### Calculated volume per atom, net spin moment per atom and formation energy of crystals of three elements

The table lists volume per atom, net spin moment per atom and formation energy for 15 crystals of three elements, calculated with PBE in VASP.

```
crystal            volume per atom (Å³)  net moment per atom (μB)  formation energy (eV/atom)
CoCu4Ag (Cm)                       12.9                     0.245                        0.19
CoNiPd2 (P4/mmm)                   13.3                     0.833                        0.06
Cr2Al5Sn (C2/m)                    15.7                     0.032                        0.03
LuNiAu12 (Fm-3c)                   19.4                     0.000                       -0.02
FeRe3As10 (P-1)                    18.4                     0.060                       -0.03
VRe2As6 (P2/m)                     18.0                     0.119                       -0.05
FeNi6Pt (Fm-3m)                    11.7                     0.886                       -0.07
ZrMn6Sn6 (P6/mmm)                  17.4                     0.997                       -0.09
Ca2Fe3Ge2 (Pmma)                   18.9                     0.744                       -0.24
MgFe3B2 (P6_422)                   10.3                     0.832                       -0.24
NbFeGe (Ima2)                      14.6                     0.000                       -0.35
Y11In9Fe4 (Cmmm)                   24.1                     0.201                       -0.36
Hf4CoSb2 (I4/mcm)                  21.7                     0.000                       -0.48
La11Ni4Hg9 (Cmmm)                  26.7                     0.000                       -0.48
Ta2CrN3 (P-6)                      10.8                     0.201                       -0.78
```

Across the table, the formation energy ranges from -0.78 eV/atom for Ta2CrN3 to 0.19 eV/atom for CoCu4Ag. Between volume per atom and formation energy there is no evident correlation here.